# Films with (010) faces: surface energy and mean nearest-neighbour distance

We calculate the surface energy and mean nearest-neighbour distance of 16 films with (010) faces with EAM in LAMMPS, and the following table reports the results.

| crystal | crystal structure | film | surface energy (J/m²) | mean nearest-neighbour distance (Å) |
|---|---|---|---|---|
| MgAl2(010) | Cmmm | 6.3 Å | 0.7 | 2.83 |
| TiAl2(010) | Cmmm | 12.2 Å | 1.1 | 2.81 |
| Ni2AgAu(010) | C2/m | 8.3 Å | 1.3 | 2.57 |
| Fe2Co(010) | Fmmm | 9.9 Å | 1.7 | 2.44 |
| AlMo3(010) | Immm | 8.8 Å | 1.7 | 2.72 |
| FeCo(010) | Cmme | 7.9 Å | 1.8 | 2.44 |
| Pd3Pt2(010) | Immm | 7.9 Å | 1.9 | 2.70 |
| TiTaMo2(010) | Imm2 | 4.4 Å | 1.9 | 2.73 |
| Co4Pd(010) | Immm | 7.1 Å | 2.0 | 2.51 |
| Fe3NiPdPt(010) | Amm2 | 3.7 Å | 2.1 | 2.53 |
| TaMo(010) | Cmmm | 11.5 Å | 2.2 | 2.75 |
| TaW(010) | Cmmm | 11.6 Å | 2.3 | 2.76 |
| Al2CoNi(010) | Pmc2_1 | 4.9 Å | 2.3 | 2.35 |
| WMo(010) | Cmmm | 9.0 Å | 2.4 | 2.71 |
| W4Mo(010) | Fmmm | 4.5 Å | 2.5 | 2.70 |
| Ta3WMo2(010) | Amm2 | 9.6 Å | 2.5 | 2.74 |

We find no clear connection between the surface energy and the mean nearest-neighbour distance of these crystals. Averaged over the 4 crystals that contain tungsten, the surface energy is 2.4 J/m². For the rest of the table it is 1.7 J/m².